We calculate the mean nearest-neighbour distance and maximum zone-centre phonon frequency without LO shift of 7 crystals that contain indium with PET-OMat-S, using UPET 0.3.1, and collect the results in the table below.

| crystal | structure | mean nearest-neighbour distance (Å) | max. phonon at Γ, no LO shift (cm⁻¹) |
|---|---|---|---|
| In2CuAu | P-3m1 | 2.6979 | 198 |
| In2Au2PdSb | R3m | 2.7569 | 152 |
| NaGdInHg | P4/nmm | 3.2159 | 171 |
| AlIn2AsP2 | I-4m2 | 2.5118 | 386 |
| YMgInAu | F-43m | 3.0744 | 185 |
| In2WMoAs2 | C2/m | 2.7500 | 209 |
| In3B5N8 | C2 | 1.5883 | 1219 |

With 3.2159 Å, NaGdInHg tops the table in mean nearest-neighbour distance, and In3B5N8 comes last with 1.5883 Å. A higher maximum zone-centre phonon frequency without LO shift largely goes together with a smaller mean nearest-neighbour distance, though not for every pair of crystals. Compared with In2Au2PdSb, NaGdInHg has a higher maximum zone-centre phonon frequency without LO shift (171 cm⁻¹ against 152 cm⁻¹) but a larger mean nearest-neighbour distance (3.2159 Å against 2.7569 Å), contrary to the trend.